Each row is one of 11 crystals of four elements. The columns give the formation energy, minimum direct gap and volume per atom. These are calculated values (r2SCAN, VASP 6.6.1).

```
crystal     structure  formation energy (eV/atom)  minimum direct gap (eV)  volume per atom (Å³)
SnPb2SeS2        Imm2                       -0.59                      0.2                  26.7
GaGe2SbTe5         Cm                       -0.07                      0.5                  31.5
ScGe2SbTe5         Cm                       -0.41                      0.5                  30.9
SnPb5TeSe5       P3m1                       -0.60                      0.5                  30.0
Ga5SbAs3P          Cm                       -0.40                      0.8                  23.3
GaCuW2O8         C2/c                       -2.04                      1.0                  10.8
YAlIn2N4          I-4                       -0.85                      2.0                  14.7
Sc2TiPbO6         R32                       -2.95                      2.1                  12.8
Rb3TaNb2O9         Cm                       -2.71                      3.0                  13.7
SrSe2C2N2        C2/c                       -0.47                      3.8                  20.9
LiInSi2O6        C2/c                       -2.69                      4.7                  11.3
```

Compare the formation energy and volume per atom columns. Mostly, where the formation energy is higher, the volume per atom is larger too. Compare Ga5SbAs3P (formation energy -0.40 eV/atom, volume per atom 23.3 Å³) with SnPb5TeSe5 (formation energy -0.60 eV/atom, volume per atom 30.0 Å³). Ga5SbAs3P has the higher formation energy, yet the smaller volume per atom. 3 crystals in the table contain tellurium. Their mean volume per atom is 30.8 Å³. For the others, the mean is 16.8 Å³.